For 7 films with (10-10) faces that contain carbon, the electron affinity, surface energy, ionisation energy and minimum direct gap were calculated with PBE using GPAW. The results are given below.

```
crystal,crystal structure,film,electron affinity (eV),surface energy (J/m²),ionisation energy (eV),minimum direct gap (eV)
NbGaC2(10-10),P6_3mc,5.9 Å,3.342,1.6,3.572,0.3
ZrHfC2(10-10),R-3m,3.8 Å,3.187,2.7,3.572,0.5
VGaC2(10-10),P6_3mc,8.6 Å,3.604,1.6,3.827,0.2
ZrSiC2(10-10),P6_3mc,5.9 Å,3.614,1.4,4.436,0.9
HfSiC2(10-10),P6_3mc,8.8 Å,3.989,1.5,4.512,0.8
TiSiC2(10-10),P6_3mc,5.6 Å,4.157,1.8,5.172,1.0
Si5SnC6(10-10),P31m,14.3 Å,4.110,2.4,5.857,2.1
```

At 2.1 eV, the minimum direct gap of Si5SnC6(10-10) is the largest in the set. That of VGaC2(10-10), 0.2 eV, is the smallest. Crystals with a larger minimum direct gap tend to have a higher ionisation energy.

ZrHfC2(10-10) and VGaC2(10-10) run against this tendency: ZrHfC2(10-10) has the larger minimum direct gap (0.5 eV against 0.2 eV), yet its ionisation energy is lower (3.572 eV against 3.827 eV). Averaged over the 4 crystals that contain silicon, the minimum direct gap is 1.2 eV, against 0.3 eV for the rest.